**Films that contain titanium and their calculated density of states near the Fermi level and work function**

Calculated values of the density of states near the Fermi level and work function for 16 films that contain titanium are summarized below. The calculations used PBE as implemented in CP2K. The crystal structures had been relaxed with PBEsol before these calculations.

```
crystal,crystal structure,film,DOS within 0.2 eV of the Fermi level (states/eV per atom),work function (eV)
TiRh(11-20),WC type,8.6 Å,1.4,3.870
Ti2O3(0001),R-3c,6.9 Å,1.2,2.962
TiMoN(110),I4_1md,4.4 Å,1.0,3.589
HfTiB2(100),Pmn2_1,4.7 Å,0.8,3.717
TiAl2Ag(110),P4/mmm,4.1 Å,0.8,4.000
Ti2TaWN2(110),P4mm,6.5 Å,0.8,3.680
LiTiS2(10-10),P-3m1,5.9 Å,0.8,4.708
TiSi2(001),Fddd,8.5 Å,0.8,3.766
TiSiGe(001),C2/c,4.3 Å,0.8,4.020
Ti2Al3Ir(010),–,"12 Å, Ir at the surface",0.7,4.165
TiN(001),rock salt,8.4 Å,0.6,2.700
TiVSi4(010),Amm2,6.9 Å,0.5,4.581
TiTa2Nb2N5(100),C2/m,13.9 Å,0.4,3.319
TiNb2CN2(010),Imm2,6.5 Å,0.4,3.158
Ti3CN2(001),I4/mmm,6.4 Å,0.3,2.932
HfTiC2(110),P4/mmm,6.7 Å,0.2,4.078
```

Of all entries, LiTiS2(10-10) shows the largest work function and TiN(001) the smallest, at 4.708 eV and 2.700 eV respectively. The work function does not follow the density of states near the Fermi level in any evident way here. The 6 crystals that contain nitrogen have a mean work function of 3.230 eV, the others one of 3.987 eV.